The table lists the mean nearest-neighbour distance, maximum zone-centre phonon frequency without LO shift and minimum optical phonon frequency of 20 crystals of space group P2/m, calculated with PBEsol in VASP.

| crystal | mean nearest-neighbour distance (Å) | max. phonon at Γ, no LO shift (cm⁻¹) | min. optical phonon at Γ (cm⁻¹) |
|---|---|---|---|
| CaScBiTe2Se2 | 2.81 | 226.0 | 47 |
| Nb3W | 2.78 | 240.0 | 137 |
| CaLuScTe2Se2 | 2.78 | 242.6 | 63 |
| ScAg2SbS4 | 2.65 | 271.8 | 27 |
| TiNbMo2 | 2.70 | 277.4 | 166 |
| Ni5Pd | 2.45 | 306.8 | 103 |
| NaLaMg4P4 | 2.64 | 344.5 | 105 |
| LiAg2 | 2.76 | 348.8 | 57 |
| TiAl | 2.71 | 350.6 | 108 |
| Al5Ni | 2.63 | 393.2 | 98 |
| NiCuSe2S2 | 2.28 | 398.7 | 71 |
| Al7Co | 2.65 | 409.4 | 39 |
| GaAlP2 | 2.30 | 463.9 | 72 |
| FeRuS4 | 2.24 | 479.5 | 183 |
| Y3Sc2AlN6 | 2.26 | 631.1 | 53 |
| ScAlGaInN4 | 2.13 | 637.2 | 123 |
| Al2GaInN4 | 2.08 | 689.8 | 132 |
| Y2ScBN4 | 2.09 | 693.3 | -650 |
| AlIn3Cu4O8 | 1.90 | 732.7 | 46 |
| Nb2O5 | 1.92 | 806.6 | -192 |

For most crystals, the larger the mean nearest-neighbour distance, the lower the maximum zone-centre phonon frequency without LO shift. Compare LiAg2 and ScAg2SbS4. With 2.76 Å, the mean nearest-neighbour distance of LiAg2 is larger than the 2.65 Å of ScAg2SbS4, yet its maximum zone-centre phonon frequency without LO shift, 348.8 cm⁻¹, is higher than 271.8 cm⁻¹.

The tendency likewise fails for Al7Co and Ni5Pd. With 2.65 Å against 2.45 Å, Al7Co has the larger mean nearest-neighbour distance, while its maximum zone-centre phonon frequency without LO shift (409.4 cm⁻¹) is higher than that of Ni5Pd (306.8 cm⁻¹). The maximum zone-centre phonon frequency without LO shift ranges from 226.0 cm⁻¹ for CaScBiTe2Se2 to 806.6 cm⁻¹ for Nb2O5.

The table reports imaginary phonon frequencies as negative numbers. Where one appears, the structure is not stable in this form.